Crystals that contain hafnium, calculated density and volume per atom

For 12 crystals that contain hafnium, VASP calculations at the PBE level give the density and volume per atom shown below. The mean atomic mass is derived from the formula alone.

| crystal | density (g/cm³) | volume per atom (Å³) | mean atomic mass (u) |
|---|---|---|---|
| HfWS5 (P4/mmm) | 7.5 | 16.58 | 74.66 |
| Hf2Sb (P4/mmm) | 10.4 | 25.43 | 159.58 |
| HfSi3 (I4/mmm) | 6.9 | 15.80 | 65.69 |
| HfS4 (I4/m) | 6.1 | 16.74 | 61.35 |
| Hf3N (P6_3/mmc) | 13.1 | 17.48 | 137.37 |
| HfSiO4 (R3m) | 4.4 | 16.87 | 45.10 |
| Hf3As4 (P-43m) | 6.9 | 28.88 | 119.31 |
| NdHf (CsCl type) | 9.8 | 27.36 | 161.37 |
| HfCuP2 (P6/mmm) | 6.6 | 19.06 | 76.00 |
| HfW (P6/mmm) | 13.7 | 21.96 | 181.17 |
| HfTa3 (Cu3Au type) | 15.2 | 19.75 | 180.33 |
| HfTa (P6_3/mmc) | 10.7 | 27.83 | 179.72 |

As mean atomic mass rises, volume per atom mostly rises too. HfTa3 and Hf3As4 break the pattern. The mean atomic mass of HfTa3 is higher (180.33 u against 119.31 u), but its volume per atom is smaller (19.75 Å³ against 28.88 Å³). Mean atomic mass barely separates HfTa3 from HfTa (180.33 u, 179.72 u). Volume per atom does: 19.75 Å³ against 27.83 Å³. Volume per atom ranges from 15.80 Å³ for HfSi3 to 28.88 Å³ for Hf3As4.

PBE usually gives volumes slightly larger than measured, and so densities slightly too low.